This memo covers 14 films that contain selenium. For each, minimum direct gap, electron affinity and ionisation energy were calculated with LDA, using CP2K 2026.2. All geometries come from a prior relaxation with PBEsol.

```
crystal            crystal structure    film  minimum direct gap (eV)  electron affinity (eV)  ionisation energy (eV)
Pb3Te2Se(10-10)                P-3m1  15.5 Å                    0.477                     4.3                     4.8
InCuSe2(110)                   I-42d  10.2 Å                    0.500                     4.6                     5.1
Sn2TeSe(11-20)                  R-3m   8.7 Å                    0.611                     4.3                     4.8
ZnHg4Te4Se(11-20)                R3m   9.0 Å                    0.818                     4.3                     5.2
Pb5Te2Se3(100)                  C2/m  12.7 Å                    0.921                     4.2                     5.0
Pb3SeS2(110)                  I4/mmm  11.9 Å                    0.961                     3.7                     4.7
Pb5Te2Se2S(010)                  R3m   8.8 Å                    1.003                     4.1                     5.0
Hg5Se2S3(11-20)                  R3m   6.4 Å                    1.059                     4.7                     5.7
Zn3CdHgSe5(100)                 Imm2   8.2 Å                    1.172                     4.3                     5.5
Zn5Se2S3(100)                     C2   8.6 Å                    1.413                     4.3                     5.7
Zn2SeS(10-10)                 P6_3mc  10.1 Å                    1.537                     4.1                     5.6
ZnCd3Se4(11-20)                 P3m1   8.4 Å                    1.604                     4.3                     5.9
Sc2SeSO(11-20)                P6_3mc   3.6 Å                    1.829                     4.2                     6.0
Zn3Cd2SeS4(11-20)                R3m   5.9 Å                    1.885                     4.1                     6.0
```

The trend is positive. Crystals whose ionisation energy is higher usually show a larger minimum direct gap. An exception: InCuSe2(110) has a higher ionisation energy than Pb3SeS2(110) (5.1 eV, 4.7 eV), but a smaller minimum direct gap (0.500 eV, 0.961 eV). The same kind of exception occurs for ZnHg4Te4Se(11-20) and Pb5Te2Se2S(010). ZnHg4Te4Se(11-20) has the higher ionisation energy, 5.2 eV compared with 5.0 eV. Its minimum direct gap, however, is smaller, 0.818 eV compared with 1.003 eV.